Computed change in volume per atom, maximum atomic spin moment and maximum gap near the Fermi level for point defects in crystals that contain lithium

Listed below are 12 point defects in crystals that contain lithium together with their change in volume per atom, maximum atomic spin moment and maximum gap near the Fermi level. These quantities were computed at the PBEsol level, and VASP 6.6.1 was used for all calculations.

```
crystal       crystal structure                                                                 defect  change in volume (%)  max. spin moment of an atom (μB)  max. gap near the Fermi level (eV)
LiBO2                     I-42d                                                               12.5% Zn                  6.32                              0.13                                6.14
LiC                        Immm                                             Al-doped, cell of 32 atoms                  2.62                              0.06                                0.78
Li5NCl2                    R-3m                                              C-doped, cell of 32 atoms                  2.05                              0.32                                1.12
LiInSi2O6                  C2/c                                             Al-doped, cell of 40 atoms                  1.38                              0.30                                3.62
LiNbO3                      R3c                                             Sn-doped, cell of 40 atoms                  0.72                              0.11                                3.37
Li4H8Br3ClO4                 Pm                                                               12.5% Ni                 −0.16                              0.87                                0.49
SrLi4Se2I2               P4/mmm                                             Te-doped, cell of 36 atoms                 −0.18                              0.30                                1.96
LiIO3                      P6_3                                                                5.56% N                 −0.25                              0.53                                2.11
LiPt2S3                    R-3m                                                               12.5% Co                 −1.11                              0.94                                0.35
Li4NCl                     C2/m  Co-doped, −1.5% biaxial strain in the (10-10) plane, cell of 24 atoms                 −1.20                              1.61                                0.67
LiAgCl2                    R-3m                                             Co-doped, cell of 28 atoms                 −1.92                              1.93                                0.93
LiNbF6                      R-3                                             Ru-doped, cell of 32 atoms                 −6.04                              2.06                                2.15
```

- On the whole, crystals with a larger maximum atomic spin moment are found to have a smaller change in volume per atom.
- This tendency does not hold for C-doped Li5NCl2 and Sn-doped LiNbO3. Although C-doped Li5NCl2 has the larger maximum atomic spin moment of the two (0.32 μB against 0.11 μB), its change in volume per atom, 2.05 %, is larger than that of Sn-doped LiNbO3, 0.72 %.
- The largest change in volume per atom in the table is found for LiBO2 with 12.5% Zn (6.32 %), and the smallest for Ru-doped LiNbF6 (−6.04 %).